### Calculated band gaps of crystals with the zinc-blende structure

We calculate the band gaps of 7 crystals with the zinc-blende structure. We use TASK and run the calculations in VASP. The table below shows the results. All structures are first relaxed with r2SCAN. Only then do we compute the values. The column of mean atomic mass needs no calculation. The formula determines it.

```
crystal  mean atomic mass (u)  band gap (eV)
InSb                      118           0.25
GaSb                       96           0.72
AlSb                       74           2.11
GaN                        42           2.75
MgTe                       76           4.36
MgSe                       52           5.00
MgO                        20           5.95
```

Crystals with a larger band gap mostly have a lower mean atomic mass. AlSb has a band gap of 2.11 eV and a mean atomic mass of 74 u. MgTe has a larger band gap, 4.36 eV. Its mean atomic mass, 76 u, is nonetheless higher. This pair goes against the trend. InSb shows the smallest band gap, 0.25 eV. MgO shows the largest, 5.95 eV.